## Calculated elastic constant C13 and density of crystals of space group R3m

Using the unnamed code, the elastic constant C13 and density were calculated at the r2SCAN level for 6 crystals of space group R3m, and the values are summarised in the following table. These calculations cannot establish whether every crystal considered here can actually be synthesised. Some are known only as hypothetical structures.

```json
[
  {"crystal": "HfVMoC2", "C13 (GPa)": 137.02, "density (g/cm³)": 9.6},
  {"crystal": "TiVMoC2", "C13 (GPa)": 147.02, "density (g/cm³)": 6.5},
  {"crystal": "Ti2InNi2P", "C13 (GPa)": 96.07, "density (g/cm³)": 6.5},
  {"crystal": "CdTe", "C13 (GPa)": 26.82, "density (g/cm³)": 5.7},
  {"crystal": "MgGaInO4", "C13 (GPa)": 117.55, "density (g/cm³)": 5.6},
  {"crystal": "Sn4Se3S5", "C13 (GPa)": 17.91, "density (g/cm³)": 4.8}
]
```

A higher elastic constant C13 is, on the whole, accompanied by a higher density. TiVMoC2 and HfVMoC2 depart from this pattern: with 147.02 GPa against 137.02 GPa, TiVMoC2 has the higher elastic constant C13, yet its density of 6.5 g/cm³ is lower than the 9.6 g/cm³ found for HfVMoC2. Of the crystals considered, HfVMoC2 has the highest density, at 9.6 g/cm³, whereas Sn4Se3S5, at 4.8 g/cm³, has the lowest.